Calculations with PET-OMat-S in UPET 0.3.1 were carried out for 15 films that contain indium. The resulting surface energy and mean nearest-neighbour distance are summarized in the table.

<table>
<tr><th>crystal</th><th>crystal structure</th><th>film</th><th>surface energy (J/m²)</th><th>mean nearest-neighbour distance (Å)</th></tr>
<tr><td>Y3In2N5(11-20)</td><td>R-3m</td><td>5.2 Å</td><td>1.9</td><td>2.2153</td></tr>
<tr><td>Cr2In(100)</td><td>I4/mmm</td><td>9.0 Å</td><td>1.6</td><td>2.5383</td></tr>
<tr><td>InN(110)</td><td>rock salt</td><td>6.6 Å</td><td>1.3</td><td>2.2271</td></tr>
<tr><td>Sc4InN5(110)</td><td>I4/mmm</td><td>4.5 Å</td><td>1.0</td><td>2.1551</td></tr>
<tr><td>Sc3InN4(110)</td><td>P4/mmm</td><td>11.3 Å</td><td>1.0</td><td>2.2216</td></tr>
<tr><td>ScInN2(110)</td><td>P4/mmm</td><td>6.9 Å</td><td>0.9</td><td>2.2492</td></tr>
<tr><td>GaIn5Pt3(100)</td><td>I-4m2</td><td>4.5 Å</td><td>0.7</td><td>2.6803</td></tr>
<tr><td>Al4InAs2P3(11-20)</td><td>R3m</td><td>8.0 Å</td><td>0.7</td><td>2.3912</td></tr>
<tr><td>InAgAu3(11-20)</td><td>P3m1</td><td>9.2 Å</td><td>0.6</td><td>2.7890</td></tr>
<tr><td>In5As2P3(100)</td><td>I-4m2</td><td>6.4 Å</td><td>0.6</td><td>2.5995</td></tr>
<tr><td>GaInAsP(010)</td><td>Pmc2_1</td><td>7.2 Å</td><td>0.5</td><td>2.4962</td></tr>
<tr><td>AlIn2As3(11-20)</td><td>P3m1</td><td>4.2 Å</td><td>0.4</td><td>2.5287</td></tr>
<tr><td>GaIn2Sb3(100)</td><td>Imm2</td><td>4.5 Å</td><td>0.3</td><td>2.7222</td></tr>
<tr><td>Ga2InBi3(100)</td><td>I-4m2</td><td>9.3 Å</td><td>0.3</td><td>2.8300</td></tr>
<tr><td>LiInTe2(110)</td><td>I-42d</td><td>13.8 Å</td><td>0.3</td><td>2.7641</td></tr>
</table>

For the remaining crystals the mean surface energy is 0.6 J/m², whereas for the 5 crystals that contain nitrogen it is 1.2 J/m². In most cases, the mean nearest-neighbour distance is smaller where the surface energy is higher. The tendency does not hold for Cr2In(100) and ScInN2(110). With a surface energy of 1.6 J/m², Cr2In(100) exceeds ScInN2(110) (0.9 J/m²), but its mean nearest-neighbour distance, 2.5383 Å, is larger than that of ScInN2(110), 2.2492 Å.